Point defects in crystals that contain platinum: distance to the site's neighbours and change in volume per atom

The values of distance to the site's neighbours and change in volume per atom shown here for 11 point defects in crystals that contain platinum were obtained from calculations with rev-vdW-DF2, run in VASP.

```json
[
  {"crystal": "PtPBr", "crystal structure": "P3m1", "defect": "O-doped, cell of 27 atoms", "mean distance to neighbours (Å)": 2.187, "change in volume (%)": -3.6},
  {"crystal": "PtSn2Se2S4", "crystal structure": "P-3m1", "defect": "P-doped, cell of 36 atoms", "mean distance to neighbours (Å)": 2.601, "change in volume (%)": -2.6},
  {"crystal": "PtSe2", "crystal structure": "CdI2 type", "defect": "8.33% P", "mean distance to neighbours (Å)": 2.407, "change in volume (%)": -1.9},
  {"crystal": "Co2NiPt", "crystal structure": "Pmmm", "defect": "25% Zn", "mean distance to neighbours (Å)": 2.585, "change in volume (%)": -1.4},
  {"crystal": "ZrPt2Se6", "crystal structure": "P-3m1", "defect": "P-doped, cell of 36 atoms", "mean distance to neighbours (Å)": 2.417, "change in volume (%)": -1.0},
  {"crystal": "Pt4Se7S", "crystal structure": "Pm", "defect": "7.14% As", "mean distance to neighbours (Å)": 2.530, "change in volume (%)": -0.9},
  {"crystal": "HfPtTe2S2", "crystal structure": "Pm", "defect": "P-doped, cell of 24 atoms", "mean distance to neighbours (Å)": 2.495, "change in volume (%)": -0.1},
  {"crystal": "TaPtSe4", "crystal structure": "P-3m1", "defect": "In-doped, cell of 24 atoms", "mean distance to neighbours (Å)": 2.677, "change in volume (%)": 1.6},
  {"crystal": "PdPtSe4", "crystal structure": "P2_1/c", "defect": "I-doped, cell of 24 atoms", "mean distance to neighbours (Å)": 2.787, "change in volume (%)": 1.9},
  {"crystal": "ZrPtSe3S", "crystal structure": "P3m1", "defect": "I-doped, cell of 24 atoms", "mean distance to neighbours (Å)": 2.730, "change in volume (%)": 3.3},
  {"crystal": "Pt2TeSeS2", "crystal structure": "P3m1", "defect": "25% Ga", "mean distance to neighbours (Å)": 2.689, "change in volume (%)": 4.8}
]
```

Of all the entries, I-doped PdPtSe4 reaches the largest distance to the site's neighbours and O-doped PtPBr the smallest, with 2.787 Å and 2.187 Å respectively. On the whole, change in volume per atom and distance to the site's neighbours rise together in this table: where the change in volume per atom is larger, the distance to the site's neighbours is mostly larger too. A departure from this pattern is seen for P-doped ZrPt2Se6 and P-doped PtSn2Se2S4. Their changes in volume per atom are −1.0 % and −2.6 %, so P-doped ZrPt2Se6 has the larger change in volume per atom, but the distances to the site's neighbours are 2.417 Å and 2.601 Å, so the distance to the site's neighbours of P-doped ZrPt2Se6 is smaller. Averaged over the 8 crystals that contain selenium, the distance to the site's neighbours is 2.605 Å, while the remaining crystals average 2.422 Å.